**Calculated defect formation energy and density of states near the Fermi level for point defects in crystals that contain nickel**

The table below gives the defect formation energy and density of states near the Fermi level of 17 point defects in crystals that contain nickel, as calculated with PBEsol in VASP.

| crystal | crystal structure | defect | defect formation energy (eV) | DOS within 0.4 eV of the Fermi level (states/eV per atom) |
|---|---|---|---|---|
| Al5Ni3 | P4/mmm | Ni vacancy (site 3 of 3), cell of 31 atoms | -0.1 | 0.32 |
| Al5Ni | P2/m | Ni-on-Al antisite (next to 10 Al and 2 Ni), cell of 36 atoms | -0.1 | 0.38 |
| NiPd2RuGe2 | P-4m2 | Ni vacancy, cell of 23 atoms | 0.1 | 0.53 |
| BaAl9FeNi | P-6m2 | Ni interstitial, cell of 25 atoms | 0.3 | 0.31 |
| Ni2PtIrSi4 | Pm | Ni-on-Pt antisite, cell of 32 atoms | 0.4 | 0.27 |
| Al10Ni3Rh2 | P4/mmm | Ni-on-Al antisite (next to 6 Al and 4 Ni), cell of 30 atoms | 0.4 | 0.45 |
| LaNi5 | P6/mmm | Ni vacancy (6-fold site), cell of 35 atoms | 0.6 | 1.09 |
| In2Ni6BiSb | Pmm2 | Ni vacancy (next to 2 Bi, 3 In, 5 Ni and 1 Sb), cell of 29 atoms | 0.6 | 0.61 |
| NiPtMo | Imm2 | Mo-on-Ni antisite, cell of 27 atoms | 1.1 | 0.72 |
| NiRuGe4 | R-3m | Ge-on-Ni antisite, cell of 24 atoms | 1.5 | 0.46 |
| NiPdSi2 | Pmn2_1 | Si vacancy (site 1 of 2), cell of 31 atoms | 1.6 | 0.27 |
| TiCdNi | P-62m | Ti vacancy, cell of 26 atoms | 2.0 | 0.99 |
| Ni2Pt | Immm | Pt vacancy, cell of 26 atoms | 2.0 | 1.46 |
| Ni3IrSi4 | Pm | Si-on-Ni antisite (site 1 of 3), cell of 32 atoms | 2.2 | 0.31 |
| FeNi2Pt | Cmmm | Pt vacancy, cell of 31 atoms | 2.2 | 1.05 |
| YNi2B2C | I4/mmm | B vacancy, cell of 29 atoms | 2.3 | 0.32 |
| Co3NiSi8 | I4/mmm | Si interstitial, cell of 25 atoms | 3.0 | 0.23 |

The highest density of states near the Fermi level in the table is found for the Pt vacancy in Ni2Pt (1.46 states/eV per atom), and the lowest for the Si interstitial in Co3NiSi8 (0.23 states/eV per atom). No clear relation between the defect formation energy and the density of states near the Fermi level can be seen in this table. Averaged over the 4 crystals that contain silicon, the density of states near the Fermi level comes to 0.27 states/eV per atom. The other crystals give a mean of 0.67 states/eV per atom.

Only neutral defects were considered, and their energies were obtained for atoms exchanged with the pure elements.